Crystals of three elements: calculated elastic constant C12, elastic constant C11 and shear modulus

I ran RPBE calculations in the unnamed plane-wave code for 7 crystals of three elements and collected their elastic constant C12, elastic constant C11 and shear modulus in the table below.

\begin{tabular}{lrrr}
\hline
crystal & C12 (GPa) & C11 (GPa) & shear modulus (GPa) \\
\hline
CdHg2Te3 (P3m1) & 20.9 & 49 & 12.3 \\
CdHg2Se3 (P3m1) & 27.8 & 60 & 13.8 \\
CdHg2S3 (P3m1) & 33.6 & 72 & 16.1 \\
Mg3GaP (Pm-3m) & 19.4 & 80 & 18.3 \\
Mg3GaC (Pm-3m) & 32.5 & 114 & 38.7 \\
Mg3GaN (Pm-3m) & 44.3 & 116 & 48.7 \\
Al2NiRu (P4/mmm) & 122.6 & 269 & 97.1 \\
\hline
\end{tabular}

No crystal in the table exceeds Al2NiRu in shear modulus (97.1 GPa), and none falls below CdHg2Te3 (12.3 GPa). Ordered by shear modulus, the crystals fall in exactly the same sequence as when ordered by elastic constant C11. The 3 crystals that contain cadmium have a mean shear modulus of 14.1 GPa. For the others the mean is 50.7 GPa. In CdHg2S3 16.1 GPa, CdHg2Se3 13.8 GPa, CdHg2Te3 12.3 GPa, where a single element is replaced by the next one down its group each time, the shear modulus decreases throughout.